The volume per atom and density were calculated for 7 crystals of space group I-42m. The method is r2SCAN. The program is VASP. Mean atomic mass is fixed by the formula. It is not an output of the calculations.

| crystal | mean atomic mass (u) | volume per atom (Å³) | density (g/cm³) |
|---|---|---|---|
| Au3AsSe4 | 122.71 | 25.6 | 7.971 |
| LaLuY2O6 | 58.77 | 14.7 | 6.629 |
| Ag3PTe4 | 108.12 | 30.5 | 5.878 |
| Ag3AsSe4 | 89.30 | 26.1 | 5.681 |
| Cu3AsSe4 | 72.68 | 21.4 | 5.636 |
| Cu3AsS4 | 49.23 | 18.1 | 4.517 |
| Si7Pb | 50.47 | 22.0 | 3.810 |

The density is highest for Au3AsSe4 (7.971 g/cm³) and lowest for Si7Pb (3.810 g/cm³). Crystals with a higher density mostly have a higher mean atomic mass. The tendency does not hold for LaLuY2O6 and Ag3AsSe4. The density of LaLuY2O6 is higher (6.629 g/cm³, against 5.681 g/cm³ for Ag3AsSe4). Its mean atomic mass is lower (58.77 u, against 89.30 u). Density is mean atomic mass divided by volume per atom. Ag3AsSe4 has heavier atoms than LaLuY2O6. But its volume per atom is 26.1 Å³, against 14.7 Å³. So Ag3AsSe4 is the less dense one. The mean density is 6.429 g/cm³ for the crystals that contain selenium. There are 3 of them. The mean for all other crystals is 5.208 g/cm³. Consider Cu3AsSe4 5.636 g/cm³, Ag3AsSe4 5.681 g/cm³, Au3AsSe4 7.971 g/cm³. One element goes down a group from each crystal to the next. The density rises every time.